### Mean nearest-neighbour distance, Young's modulus and bulk modulus of crystals of space group Cm

Here the mean nearest-neighbour distance, Young's modulus and bulk modulus of 9 crystals of space group Cm are shown. Each value was calculated in SevenNet 0.13.0, with SevenNet-l3i5 as the method.

| crystal | mean nearest-neighbour distance (Å) | Young's modulus (GPa) | bulk modulus (GPa) |
|---|---|---|---|
| ScZn2Al3O8 | 1.92 | 183.63 | 180.54 |
| Zn6Al3GaO12 | 1.95 | 134.12 | 164.37 |
| Zn3CuO4 | 1.99 | 69.39 | 120.80 |
| Hf7TiC5 | 2.22 | 214.88 | 169.01 |
| MgZn2Si2GeP6 | 2.29 | 56.96 | 58.79 |
| Ga2InAsP2 | 2.43 | 88.96 | 60.96 |
| Co5NiRu | 2.46 | 232.60 | 206.99 |
| Al5CoCu | 2.51 | 104.72 | 110.94 |
| TaReAs3 | 2.54 | 95.63 | 114.02 |

In general, the bulk modulus tends to be higher where the Young's modulus is higher. This is a tendency, not a strict rule. Not all crystals follow the trend, as Al5CoCu and Zn3CuO4 show. The Young's modulus is higher for Al5CoCu (104.72 GPa versus 69.39 GPa), but the bulk modulus of Al5CoCu, 110.94 GPa, is lower than that of Zn3CuO4, 120.80 GPa. For Co5NiRu, the Young's modulus is highest in the table, at 232.60 GPa. For MgZn2Si2GeP6, it is lowest, at 56.96 GPa.